**Table of computed volume per atom and density for crystals of space group I4/mcm that contain copper**

This table gives calculated values of the volume per atom and density for 10 crystals of space group I4/mcm that contain copper. The calculations used MACE-MPA-0 and were carried out in MACE 0.3.16.

```
crystal     volume per atom (Å³)  density (g/cm³)
Co2Cu                     12.019            8.355
SrCu2B2O6                 12.952            3.873
CuRu2                     13.280           11.074
CuRh2                     13.742           10.850
SrAl2Cu2O6                14.145            3.892
SrCu2P2O6                 14.327            3.926
Al2Cu                     14.919            4.360
Zr2Cu                     19.436            7.006
In2Cu                     20.295            7.996
Th2Cu                     26.055           11.209
```

The density does not follow the volume per atom in any recognizable way across the crystals listed. The density of a crystal equals its mean atomic mass divided by its volume per atom. With the mass in u and the volume in Å³, multiplication by 1.6605 gives the density in g/cm³.

Taken as a group, the 3 crystals that contain oxygen reach a mean density of 3.897 g/cm³. The mean for the rest of the table is 8.693 g/cm³. Among the crystals in the table, Th2Cu has the highest density, at 11.209 g/cm³, and SrCu2B2O6 has the lowest density, at 3.873 g/cm³.